## Data on crystals of space group P-4m2: density of states near the Fermi level and volume per atom

For 10 crystals of space group P-4m2, the density of states near the Fermi level and volume per atom given here were obtained from PBE calculations carried out with Quantum ESPRESSO.

```
crystal     DOS within 0.2 eV of the Fermi level (states/eV per atom)  volume per atom (Å³)
GePb2C                                                          0.347                25.974
Sb2AsN                                                          0.265                25.042
Ta2AgSb3                                                        0.519                21.183
Zr2Al3Tl3                                                       0.513                21.092
NiPd2MoGe2                                                      1.026                15.147
GaSbN2                                                          0.360                15.142
NiPd2IrGe2                                                      0.383                14.885
FeCoNi3Pt3                                                      1.153                12.982
Cu2NF                                                           0.338                12.083
Mn2HF                                                           0.299                11.241
```

Within this set, knowing the volume per atom of a crystal says little about its density of states near the Fermi level. The densities here are likely slightly too low, as PBE usually gives volumes slightly larger than measured.